### Calculated isotopically pure lattice thermal conductivity at 300 K, shear modulus, density and minimum direct gap of crystals that contain sodium

This table holds calculated isotopically pure lattice thermal conductivity at 300 K, shear modulus, density and minimum direct gap for 7 crystals that contain sodium. The calculations used PBEsol as implemented in VASP 6.6.1.

```
crystal              lattice thermal conductivity at 300 K, single isotopes (W/(m K))  shear modulus (GPa)  density (g/cm³)  minimum direct gap (eV)
NaLi2LaBi2 (P-3m1)                                                                  3                 29.6              6.5                     0.81
NaZnAs (P4/nmm)                                                                     3                 23.6              4.5                     0.43
NaZnP (P4/nmm)                                                                      3                 29.0              3.6                     0.85
Na2BrCl (P4/mmm)                                                                    2                 13.6              2.8                     4.47
Na2O (antifluorite)                                                                 8                 32.2              2.4                     1.95
NaMgP (P4/nmm)                                                                      3                 23.5              2.1                     1.62
NaLi2P (Heusler)                                                                    3                 30.1              1.9                     2.38
```

A higher isotopically pure lattice thermal conductivity at 300 K mostly goes with a higher shear modulus in this table. The highest shear modulus belongs to Na2O, at 32.2 GPa. The lowest shear modulus belongs to Na2BrCl, at 13.6 GPa.